## Calculated maximum zone-centre phonon frequency without LO shift, Young's modulus and transverse speed of sound for crystals of two elements

In this example, GPAW and PBEsol were used to calculate the maximum zone-centre phonon frequency without LO shift, Young's modulus and transverse speed of sound for 10 crystals of two elements, and the results are collected in the table below.

```
crystal    structure  max. phonon at Γ, no LO shift (cm⁻¹)  Young's modulus (GPa)  transverse speed of sound (km/s)
Si7Ge           Amm2                                 500.4                    147                               4.7
AlP         wurtzite                                 433.5                    112                               4.3
SiGe            Imm2                                 479.5                    136                               3.8
Ta2C       CdI2 type                                 666.7                    380                               3.1
InP         wurtzite                                 328.6                     83                               2.6
CdS        rock salt                                 144.1                    100                               2.5
HfZn2    cubic Laves                                 288.6                    165                               2.4
TaPd          P4/mmm                                 183.5                    232                               2.4
LaIn3     Cu3Au type                                 147.4                     85                               2.1
InS             Pnnm                                 319.5                     52                               2.0
```

Among these crystals, Si7Ge has the highest transverse speed of sound (4.7 km/s). The lowest value, 2.0 km/s, is found for InS. One trend stands out: when the transverse speed of sound is higher, the maximum zone-centre phonon frequency without LO shift is in most cases higher too. Exceptions do occur, such as CdS compared with InS. With 2.5 km/s against 2.0 km/s, CdS has the higher transverse speed of sound, but its maximum zone-centre phonon frequency without LO shift (144.1 cm⁻¹) is lower than that of InS (319.5 cm⁻¹). Another counterexample comes from AlP and Ta2C. If you look at the transverse speed of sound, AlP has the higher value (4.3 km/s against 3.1 km/s). Now look at the maximum zone-centre phonon frequency without LO shift. Here AlP has 433.5 cm⁻¹ and Ta2C has 666.7 cm⁻¹, so the maximum zone-centre phonon frequency without LO shift of AlP is lower than that of Ta2C. The 3 crystals that contain indium have a mean transverse speed of sound of 2.2 km/s. For the others, the mean is 3.3 km/s.